# A table of crystals that contain strontium with their elastic constant C44, bulk modulus, Debye temperature and Poisson's ratio

The following table holds 11 crystals that contain strontium. For each of them the elastic constant C44, bulk modulus, Debye temperature and Poisson's ratio were calculated with LDA, and the program used was GPAW.

| crystal | C44 (GPa) | bulk modulus (GPa) | elastic Debye temperature (K) | Poisson's ratio |
|---|---|---|---|---|
| Sr2Hg (I4/mmm) | 14.83 | 24.9 | 162.5 | 0.244 |
| SrAlGeH (P3m1) | 46.42 | 56.5 | 402.1 | 0.188 |
| SrAgAs (P6_3/mmc) | 33.42 | 63.0 | 282.3 | 0.247 |
| SrClF (P4/nmm) | 31.81 | 63.8 | 336.7 | 0.293 |
| SrCu2Se2 (I4/mmm) | 15.85 | 75.7 | 247.5 | 0.349 |
| SrO (rock salt) | 55.66 | 103.7 | 452.8 | 0.245 |
| SrCaO2 (R-3m) | 78.87 | 113.4 | 537.3 | 0.239 |
| SrMgO2 (R-3m) | 79.07 | 123.5 | 524.9 | 0.278 |
| SrB6 (Pm-3m) | 76.70 | 160.6 | 872.2 | 0.206 |
| Sr2ZrSnO6 (Fm-3m) | 82.64 | 176.2 | 564.4 | 0.265 |
| SrHfO3 (cubic perovskite) | 83.34 | 187.9 | 522.6 | 0.256 |

In most of the table, the elastic constant C44 grows with the bulk modulus, so that a higher bulk modulus tends to come with a higher elastic constant C44. One exception: SrCu2Se2 has a higher bulk modulus than SrAlGeH (75.7 GPa against 56.5 GPa), while its elastic constant C44 is lower (15.85 GPa against 46.42 GPa). Splitting the table in two, we find a mean elastic constant C44 of 75.92 GPa for the 5 crystals that contain oxygen and of 36.51 GPa for the rest.